Table of maximum atomic spin moments for crystals of four elements

The 6 crystals of four elements in this table are compared by maximum atomic spin moments. The calculations used PBEsol and were run in GPAW 26.7.0. No calculation is involved in the mean atomic mass, which follows from the composition given by the formula.

| crystal | mean atomic mass (u) | max. spin moment of an atom (μB) |
|---|---|---|
| CsCoCuS2 (I-4m2) | 64 | 1.83 |
| La2TiVS6 (Fm-3m) | 57 | 1.17 |
| Fe9NiPdPt (Amm2) | 72 | 2.59 |
| Nb2VMoO8 (Pm) | 38 | 1.32 |
| FeAg2GeTe4 (I-42m) | 107 | 2.65 |
| MnPdBiSb (P3m1) | 123 | 3.26 |

As a rule, a higher mean atomic mass goes with a larger maximum atomic spin moment, though not in every case. The tendency does not hold for La2TiVS6 and Nb2VMoO8. The mean atomic mass of La2TiVS6, 57 u, is higher than that of Nb2VMoO8, 38 u, but its maximum atomic spin moment, 1.17 μB, is smaller than the 1.32 μB of Nb2VMoO8. The maximum atomic spin moment is largest for MnPdBiSb (3.26 μB) and smallest for La2TiVS6 (1.17 μB).